# Table of density and mean nearest-neighbour distance for crystals of space group P-4m2 that contain phosphorus

For 9 crystals of space group P-4m2 that contain phosphorus, the density and mean nearest-neighbour distance were calculated with PET-MAD-S 1.6 using UPET, and the results are given below. Unlike the other columns, the mean atomic mass follows directly from each formula.

```
crystal   density (g/cm³)  mean nearest-neighbour distance (Å)  mean atomic mass (u)
RbBaInP2            3.241                                3.084                  79.9
YGaP2               3.585                                2.489                  55.1
AlGa3P4             3.681                                2.362                  45.0
AlInAsP             4.239                                2.477                  61.9
ZnSnP2              4.503                                2.418                  61.5
B2SbP               4.963                                2.073                  43.6
ZnPbP2              5.780                                2.445                  83.6
Sn2PbP2             6.688                                2.775                 101.3
Zn2PbP2             6.695                                2.601                  80.0
```

The largest mean nearest-neighbour distance in the table belongs to RbBaInP2, at 3.084 Å, and the smallest to B2SbP, at 2.073 Å. Across the table, the mean nearest-neighbour distance tends to be larger in crystals whose mean atomic mass is higher. ZnPbP2 and RbBaInP2 go against this tendency. The mean atomic mass of ZnPbP2 is higher (83.6 u against 79.9 u), yet its mean nearest-neighbour distance is smaller: 2.445 Å against 3.084 Å.